### Table of elastic constant C13, elastic constant C44 and volume per atom for crystals that contain gold

Each row of the table is one of 14 crystals that contain gold. The columns give the elastic constant C13, elastic constant C44 and volume per atom. All entries were obtained with PET-OMAD-S in UPET.

| crystal | structure | C13 (GPa) | C44 (GPa) | volume per atom (Å³) |
|---|---|---|---|---|
| InCu6AuS4 | R-3 | 46 | 0.2 | 15.532 |
| AgAuSn | R3m | 81 | 10.8 | 19.744 |
| Y5AuTe4 | I4/m | 17 | 13.9 | 27.484 |
| CdAu3Pb | P3m1 | 68 | 17.6 | 21.455 |
| LiAuSn2 | P-3m1 | 15 | 21.3 | 21.964 |
| KYAu10 | P6/mmm | 94 | 23.9 | 20.110 |
| AuPdSn | I4/mmm | 98 | 25.4 | 18.444 |
| AuSn | NiAs type | 63 | 26.4 | 22.491 |
| InAu | NiAs type | 68 | 30.7 | 21.967 |
| NiAu2O4 | I4_1/a | 99 | 35.5 | 11.589 |
| MgAlAu2 | P6_3/mmc | 69 | 38.6 | 17.605 |
| InAuPdSb | P3m1 | 78 | 39.2 | 20.992 |
| InCuAu2 | P-6m2 | 107 | 40.1 | 17.032 |
| Ti2CuAu | P4mm | 105 | 96.2 | 15.106 |

The table shows a tendency. A higher elastic constant C13 usually comes with a smaller volume per atom. KYAu10 does not fit this pattern when set beside InCu6AuS4. Its elastic constant C13 is higher, 94 GPa against 46 GPa. Its volume per atom is larger, 20.110 Å³ against 15.532 Å³. The elastic constant C13 ranges from 15 GPa for LiAuSn2 to 107 GPa for InCuAu2. A similar elastic constant C13 does not imply a similar volume per atom. AuPdSn has 98 GPa and NiAu2O4 has 99 GPa. The volumes per atom are 18.444 Å³ and 11.589 Å³.